## Results for films that contain tantalum: density of states near the Fermi level and mean nearest-neighbour distance

This section reports calculated values of the density of states near the Fermi level and mean nearest-neighbour distance for 11 films that contain tantalum. All calculations were carried out in the unnamed plane-wave code at the PBE level.

| crystal | crystal structure | film | DOS within 0.2 eV of the Fermi level (states/eV per atom) | mean nearest-neighbour distance (Å) |
|---|---|---|---|---|
| TaN(11-20) | – | 7 Å, Ta at the surface | 0.54 | 2.1503 |
| TaVC2(110) | P4/mmm | 8.6 Å | 0.57 | 2.0747 |
| TaSi2(0001) | P6_222 | 8.8 Å | 0.76 | 2.5942 |
| TiTaC2(11-20) | R-3m | 7.8 Å | 0.36 | 2.1266 |
| TaNi4Si2Ge(010) | – | 12 Å, Ta at the surface | 0.61 | 2.3370 |
| TiTaAlC(10-10) | P-3m1 | 8.0 Å | 0.60 | 2.2727 |
| Ta4Nb2SiC5(100) | – | 10 Å, Nb at the surface | 0.41 | 2.1685 |
| TaNb2P3(11-20) | P-6m2 | 8.3 Å | 0.52 | 2.4937 |
| Ta4Nb3Mo11(100) | – | 8 Å, Ta at the surface | 0.96 | 2.6388 |
| TaW2(10-10) | – | 8 Å, W at the surface | 0.99 | 2.6171 |
| Sc2Ta2GaAs(110) | F222 | 4.5 Å | 0.88 | 2.7182 |

The highest density of states near the Fermi level in the table belongs to TaW2(10-10) (0.99 states/eV per atom), whereas the lowest density of states near the Fermi level is found for TiTaC2(11-20) (0.36 states/eV per atom). In general, the mean nearest-neighbour distance is larger where the density of states near the Fermi level is higher. The trend does not hold for all pairs. The density of states near the Fermi level of TaVC2(110) is higher than that of Ta4Nb2SiC5(100) (0.57 states/eV per atom against 0.41 states/eV per atom), but its mean nearest-neighbour distance is smaller (2.0747 Å against 2.1685 Å). The 4 crystals that contain carbon have a mean density of states near the Fermi level of 0.48 states/eV per atom, compared with 0.75 states/eV per atom for the remaining ones.